The table gives the volume per atom and density calculated for 11 crystals of three elements. The calculations were performed with UPET at the PET-MAD-S 1.6 level.

\begin{tabular}{lrrr}
\hline
crystal & structure & volume per atom (Å³) & density (g/cm³) \\
\hline
MgZnO2 & Pc & 11.8 & 4.283 \\
ZrBeB & P-6m2 & 11.8 & 5.204 \\
Ti3AlC & Pm-3m & 14.5 & 4.189 \\
Ca4Al6O13 & I-43m & 14.8 & 2.586 \\
CaHgF4 & Cmmm & 16.3 & 5.376 \\
Pd5SnPb & R3m & 18.0 & 11.311 \\
Ti2SN2 & Cmc2\_1 & 18.4 & 2.809 \\
Al5GaP6 & Cm & 20.5 & 2.638 \\
Li2InPb & Heusler & 20.8 & 6.708 \\
Ga2SeS2 & Cc & 22.9 & 4.094 \\
SiGe2Sn & P3m1 & 25.1 & 4.835 \\
\hline
\end{tabular}

When the density is compared with the volume per atom, no clear pattern emerges. Density follows directly from the mean atomic mass and the volume per atom: the former, in u, is divided by the latter, in Å³, and the quotient is multiplied by 1.6605 to yield g/cm³. Although Al5GaP6 and Li2InPb have nearly equal values of the volume per atom, 20.5 Å³ and 20.8 Å³, the density is 2.638 g/cm³ for Al5GaP6 and 6.708 g/cm³ for Li2InPb.